Effective electron mass and band gap across crystals of three elements

Here are effective electron mass and band gap for 11 crystals of three elements. None of these are measured. They were calculated with PBEsol in GPAW. These calculations start from structures relaxed with HSE06. With PBEsol, calculated band gaps are usually too small compared with measurement.

```
crystal   structure  electron mass (mₑ)  band gap (eV)
TiSiO4        F-43m               3.441            4.0
YAsO3           R3m               0.932            4.3
GaAsO3          R3m               0.354            2.3
B2SbAs        P-4m2               0.315            0.5
Bi2SeO2      I4/mmm               0.158            0.4
SnSiO4        F-43m               0.517            3.0
BeGeN2        I-42d               0.351            3.2
B2AsP         P-4m2               0.319            0.9
InAsO3          R3m               0.453            2.4
TaGaO4         P2/c               0.890            3.3
Ag2SiSe3     Cmc2_1               0.102            0.5
```

The effective electron mass ranges from 0.102 mₑ for Ag2SiSe3 to 3.441 mₑ for TiSiO4. Effective electron mass and band gap tend to go together. Where the effective electron mass is larger, the band gap is usually larger too. Compare InAsO3 with BeGeN2. InAsO3 has the larger effective electron mass: 0.453 mₑ against 0.351 mₑ. Its band gap is smaller, though: 2.4 eV against 3.2 eV. Split the table in two. The 3 crystals that contain silicon have a mean effective electron mass of 1.353 mₑ. The rest have a mean of 0.472 mₑ.